# Calculated ionisation energy and minimum direct gap for a set of films that contain zirconium

Calculations with HSE06@PBE in GPAW provided the ionisation energy and minimum direct gap of the 10 films that contain zirconium collected in the following table. The calculations rest on crystal structures obtained beforehand by relaxation with PBEsol.

| crystal | crystal structure | film | ionisation energy (eV) | minimum direct gap (eV) |
|---|---|---|---|---|
| ZrCdN2(10-10) | R-3m | 3.8 Å | 5.08 | 1.282 |
| Ba2ZrS4(100) | I4/mmm | 7.4 Å | 4.91 | 2.171 |
| ZrS2(001) | P2_1/c | 6.2 Å | 6.99 | 2.209 |
| Li2ZrN2(10-11) | P-3m1 | 7.5 Å | 4.10 | 2.397 |
| ZrSO(001) | P2_13 | 8.5 Å | 5.52 | 3.435 |
| BaLa2ZrO6(001) | P2_1/c | 9.0 Å | 5.42 | 3.999 |
| Zr2Hf3O10(001) | – | 8 Å, Zr at the surface | 6.29 | 4.930 |
| MgZr2O5(001) | Cmcm | 5.2 Å | 6.68 | 5.342 |
| ZrGeO4(100) | C2/m | 5.6 Å | 7.88 | 5.393 |
| ZrHfO4(110) | I4_1/a | 3.6 Å | 7.26 | 5.649 |

The values of the ionisation energy span the interval between 4.10 eV, found for Li2ZrN2(10-11), and 7.88 eV, found for ZrGeO4(100). The minimum direct gap and the ionisation energy vary largely in the same direction: a larger minimum direct gap usually coincides with a higher ionisation energy. BaLa2ZrO6(001) and ZrS2(001) do not follow the tendency. The minimum direct gap is 3.999 eV for BaLa2ZrO6(001) and 2.209 eV for ZrS2(001), so larger for BaLa2ZrO6(001), while the ionisation energy of BaLa2ZrO6(001) (5.42 eV) is lower than that of ZrS2(001) (6.99 eV). A further exception is found for Li2ZrN2(10-11) and ZrCdN2(10-10): Li2ZrN2(10-11) has the larger minimum direct gap of the two (2.397 eV against 1.282 eV), yet its ionisation energy of 4.10 eV is lower than that of ZrCdN2(10-10) (5.08 eV). Although the minimum direct gap of Ba2ZrS4(100) (2.171 eV) is close to that of ZrS2(001) (2.209 eV), the two crystals differ markedly in ionisation energy: 4.91 eV against 6.99 eV.